Using VASP 6.6.1 and the r2SCAN method, we computed the band gap, mean nearest-neighbour distance and density for 13 crystals that contain tellurium, and the table gathers them in one place. Unlike the other columns, the mean atomic mass requires no calculation of the crystal. The formula alone fixes it.

| crystal | structure | mean atomic mass (u) | band gap (eV) | mean nearest-neighbour distance (Å) | density (g/cm³) |
|---|---|---|---|---|---|
| AuTe2I | Pmma | 144.77 | 0.00 | 2.8915 | 7.53 |
| In3Tl5Te4 | P3m1 | 156.40 | 0.00 | 3.1466 | 7.50 |
| MgNi2Te3 | P6_322 | 87.42 | 0.00 | 2.7265 | 6.96 |
| Cd3SnTe2Se2 | C2/m | 108.64 | 0.00 | 2.8925 | 6.77 |
| GaIn3Te3Se | Immm | 109.49 | 0.00 | 2.9468 | 6.51 |
| ZnTe | P6_222 | 96.49 | 0.97 | 2.6930 | 6.17 |
| Ge2Sn4Te3Se3 | P2/m | 103.32 | 0.00 | 3.0110 | 6.12 |
| Zn2HgTeS2 | P3m1 | 87.18 | 0.00 | 2.4475 | 5.95 |
| ZnIn2Te3Se | Cm | 108.11 | 1.01 | 2.6040 | 5.48 |
| Ba2CuTeSe6 | I4/m | 93.96 | 0.00 | 2.7163 | 5.43 |
| Ga4GeSb2Te | Cm | 90.33 | 0.00 | 2.5462 | 5.38 |
| Cu3SbTeS3 | Cm | 67.02 | 0.00 | 2.3437 | 5.22 |
| MgCd2TeSe2 | Cmc2_1 | 89.11 | 1.15 | 2.6487 | 4.94 |

Of all the crystals in the table, In3Tl5Te4 has the largest mean nearest-neighbour distance, at 3.1466 Å, and Cu3SbTeS3 has the smallest, at 2.3437 Å. Crystals with a larger mean nearest-neighbour distance tend to have a higher mean atomic mass as well. The tendency does not hold everywhere. Compared with ZnIn2Te3Se, MgNi2Te3 has a larger mean nearest-neighbour distance (2.7265 Å against 2.6040 Å) but a lower mean atomic mass (87.42 u against 108.11 u). A further exception appears with Ge2Sn4Te3Se3 and AuTe2I. The mean nearest-neighbour distance of Ge2Sn4Te3Se3 is larger, at 3.0110 Å compared with 2.8915 Å for AuTe2I, but its mean atomic mass, 103.32 u, is lower than that of AuTe2I, which is 144.77 u. Compare AuTe2I and Cd3SnTe2Se2. Their mean nearest-neighbour distance hardly differs, at 2.8915 Å and 2.8925 Å, while their mean atomic mass is clearly apart, at 144.77 u and 108.64 u.